## Point defects in crystals that contain boron: maximum atomic spin moment, gap between filled and empty levels, change in volume per atom and distance to the site's neighbours

Below are r2SCAN results for 13 point defects in crystals that contain boron. The calculations were run in the unnamed plane-wave code and give the maximum atomic spin moment, gap between filled and empty levels, change in volume per atom and distance to the site's neighbours of each crystal.

| crystal | crystal structure | defect | max. spin moment of an atom (μB) | gap between filled and empty levels (eV) | change in volume (%) | mean distance to neighbours (Å) |
|---|---|---|---|---|---|---|
| CrBO3 | R-3c | Fe-doped, cell of 40 atoms | 2.477 | 1.566 | -0.801 | 1.9644 |
| InAg2BSe4 | I-4 | Ti-doped, cell of 32 atoms | 0.866 | 0.545 | -1.229 | 2.4788 |
| B | R-3m | 8.33% Be | 0.247 | 0.000 | 3.666 | 1.8760 |
| InBO3 | R-3c | Hg-doped, cell of 40 atoms | 0.213 | 0.000 | 4.372 | 2.0094 |
| CuBS2 | I-42d | Br-doped, cell of 32 atoms | 0.194 | 0.028 | 2.538 | 2.2597 |
| Mg3BN3 | P6_3/mmc | Ge-doped, cell of 56 atoms | 0.192 | 0.580 | 1.589 | 1.7597 |
| AlBN2 | Pmc2_1 | Cd-doped, cell of 32 atoms | 0.188 | 0.000 | 2.750 | 2.0996 |
| CuBC4N4 | P-43m | Pb-doped, cell of 40 atoms | 0.188 | 0.933 | 4.800 | 2.5636 |
| NaMgBO3 | C2/c | Pb-doped, cell of 36 atoms | 0.156 | 1.067 | 6.425 | 2.6359 |
| ScB3O6 | C2 | Pb-doped, cell of 40 atoms | 0.152 | 0.456 | 1.851 | 2.3357 |
| SiB3 | Imma | Tl-doped, cell of 64 atoms | 0.130 | 0.312 | 1.778 | 2.1813 |
| Al3BN4 | Cmc2_1 | Zn-doped, cell of 48 atoms | 0.125 | 0.000 | 0.484 | 1.9679 |
| Ca3LiMgB3N6 | R-3m | O-doped, cell of 28 atoms | 0.074 | 0.542 | 0.362 | 1.3503 |

No clear trend links the maximum atomic spin moment to the gap between filled and empty levels here. Of all crystals listed, Fe-doped CrBO3 has the largest maximum atomic spin moment (2.477 μB). O-doped Ca3LiMgB3N6 has the smallest maximum atomic spin moment (0.074 μB).